This table contains formation energy and volume per atom of 10 crystals of space group Amm2 that contain nitrogen. The values come from PBEsol calculations run in VASP. Some of these crystals exist only on paper, and calculations of this kind cannot show whether all of them can be made.

```
crystal	formation energy (eV/atom)	volume per atom (Å³)
Nb2VCN2	-0.9668	10.098
ScGaB2N4	-0.7491	8.950
Zr2HfTiN2	-1.3956	14.645
WPN3	-0.4295	13.325
Sc2Al3InN6	-1.2048	10.144
Ba2NaCa4LiN2	-0.4161	32.445
Sc6AlGa2InN10	-1.3223	10.816
TaW2MoN4	-0.6384	10.195
YAlGaN3	-0.8474	11.498
Ca4InAuN2	-0.7886	20.413
```

- The largest volume per atom in the table belongs to Ba2NaCa4LiN2 (32.445 Å³), the smallest to ScGaB2N4 (8.950 Å³).
- Sorting the entries by volume per atom does not produce any clear trend in formation energy.
- Similar volume per atom does not imply similar formation energy: Sc2Al3InN6 (10.144 Å³, -1.2048 eV/atom) and TaW2MoN4 (10.195 Å³, -0.6384 eV/atom) are an example.